## Computed Young's modulus, Debye temperature, mean nearest-neighbour distance and Poisson's ratio for crystals of space group Pm-3m

Using VASP with LDA, we computed the Young's modulus, Debye temperature, mean nearest-neighbour distance and Poisson's ratio of 15 crystals of space group Pm-3m, and the table reports the results.

```
crystal   Young's modulus (GPa)  elastic Debye temperature (K)  mean nearest-neighbour distance (Å)  Poisson's ratio
Fe3RhN                   283.51                            530                               2.0041            0.272
V4N3O                    350.24                            740                               2.0288            0.334
ScAl3N4                  484.93                           1102                               2.0793            0.183
NaLi3H4                   82.00                            906                               2.0883            0.117
NbO                      406.60                            672                               2.0984            0.258
RhRu3N                   426.24                            548                               2.1258            0.290
Hf3TaC4                  515.14                            575                               2.2668            0.206
Hf4C3N                   510.53                            575                               2.2754            0.195
ScIn3N4                  287.99                            556                               2.2878            0.261
YIn3N4                   275.92                            526                               2.3382            0.250
Sc3AlC                   214.49                            662                               2.3992            0.182
Mg8Si3Ge                 108.86                            527                               2.7165            0.191
Mg8SiGe3                 106.99                            468                               2.7220            0.189
Y4SeS3                   119.84                            355                               2.7407            0.311
RbAg3Cl4                  33.24                            182                               2.8080            0.388
```

The values of the mean nearest-neighbour distance span a range between Fe3RhN, at 2.0041 Å, and RbAg3Cl4, at 2.8080 Å. As a rule, though not without exceptions, the crystals with the larger mean nearest-neighbour distances show the lower Debye temperatures. An example that departs from the trend is Sc3AlC. Its mean nearest-neighbour distance of 2.3992 Å lies above the 2.0041 Å of Fe3RhN, yet its Debye temperature is higher: 662 K against 530 K. ScAl3N4 and NbO have nearly the same mean nearest-neighbour distance, 2.0793 Å and 2.0984 Å, but clearly different Debye temperatures, 1102 K and 672 K.